Calculated minimum direct gaps of crystals that contain hafnium

For 17 crystals that contain hafnium, minimum direct gaps were calculated with G0W0@PBE using VASP. The results are given below. The geometries were taken from a previous relaxation with LDA. Mean atomic mass is given for reference and is fixed by the formula of each crystal.

| crystal | structure | minimum direct gap (eV) | mean atomic mass (u) |
|---|---|---|---|
| HfO2 | I4_1/amd | 6.670 | 70.2 |
| MgHf2ZnO6 | R3 | 6.449 | 54.3 |
| HfO2 | P4_2/nmc | 6.300 | 70.2 |
| HfSiO4 | I-4m2 | 6.239 | 45.1 |
| ZrHfO4 | I-4m2 | 6.211 | 55.6 |
| HfGeO4 | Pc | 5.853 | 52.5 |
| HfO2 | P2_1/c | 5.803 | 70.2 |
| HfSi3O8 | C2/m | 5.706 | 32.6 |
| KLaHf2O6 | Pmm2 | 5.596 | 63.1 |
| ZrHf3O8 | C2/m | 5.524 | 62.9 |
| HfO2 | fluorite | 5.273 | 70.2 |
| Hf3TiO8 | Pmm2 | 4.674 | 59.3 |
| Hf3SnO8 | Pmm2 | 4.410 | 65.2 |
| ZrHf2TiO8 | P-4m2 | 4.390 | 52.0 |
| BaSrHfTiO6 | Pmm2 | 4.389 | 54.7 |
| HfTiO4 | I-4m2 | 4.350 | 48.4 |
| HfTiPb2O6 | P4/m | 2.614 | 73.7 |

Sorting the entries by mean atomic mass does not produce any clear trend in minimum direct gap. Separating the 5 crystals that contain titanium from the others gives mean minimum direct gaps of 4.083 eV and 5.836 eV, respectively.

HfO2 (I4_1/amd) has the largest minimum direct gap, at 6.670 eV. HfTiPb2O6 has the smallest, at 2.614 eV. The mean atomic mass of ZrHfO4 (55.6 u) is close to that of BaSrHfTiO6 (54.7 u), while their minimum direct gaps are 6.211 eV and 4.389 eV.